# Formation energies for a set of crystals that contain lead

The formation energies of 20 crystals that contain lead were obtained from r2SCAN calculations run in VASP 6.6.1, and the results are tabulated here. No calculation was needed for the mean atomic mass, which followed from the formula.

| crystal | structure | formation energy (eV/atom) | mean atomic mass (u) |
|---|---|---|---|
| Si2SnPbO8 | Imm2 | −1.996 | 42.51 |
| Al2SnPbO6 | R32 | −2.229 | 47.59 |
| TiSnPb2O6 | Pmm2 | −2.084 | 67.70 |
| Cs2SnPbF6 | P4/mmm | −2.661 | 70.57 |
| SiPbP2 | I-42d | −0.065 | 74.31 |
| Hf2TiPb3O9 | P4/mmm | −2.730 | 78.03 |
| NbPb2O4 | I4/mmm | −1.880 | 81.61 |
| CdSn2PbS4 | P4/mmm | −0.508 | 85.66 |
| RuPbAsP | P3m1 | 0.029 | 103.54 |
| Sn4Pb2Se5S | Cm | −0.495 | 109.68 |
| CdPb2SeS2 | I4/mmm | −0.657 | 111.65 |
| GePb3C2 | Cm | 1.134 | 119.71 |
| Ge3SnPb3C | Amm2 | 0.583 | 121.28 |
| In3Ru2Pb | Fmmm | 0.009 | 125.63 |
| Ba3Al2Pb2 | Immm | −0.592 | 125.76 |
| CdPb3Te2SeS | P1 | −0.558 | 137.53 |
| GePb | P-3m1 | 0.221 | 139.91 |
| AgPb3 | Fm-3m | 0.150 | 182.37 |
| SnPb3 | P-4m2 | 0.146 | 185.08 |
| BaPb3 | R-3m | −0.502 | 189.73 |

The highest formation energy in the table, 1.134 eV/atom, was found for GePb3C2. The lowest, −2.730 eV/atom, was found for Hf2TiPb3O9. In most cases, a higher formation energy went with a higher mean atomic mass.

The tendency did not hold for GePb3C2 and BaPb3. GePb3C2 had a formation energy of 1.134 eV/atom and a mean atomic mass of 119.71 u, while BaPb3 had −0.502 eV/atom and 189.73 u, so the higher formation energy came with the lower mean atomic mass. The 5 crystals that contain oxygen had a mean formation energy of −2.184 eV/atom, the others one of −0.251 eV/atom.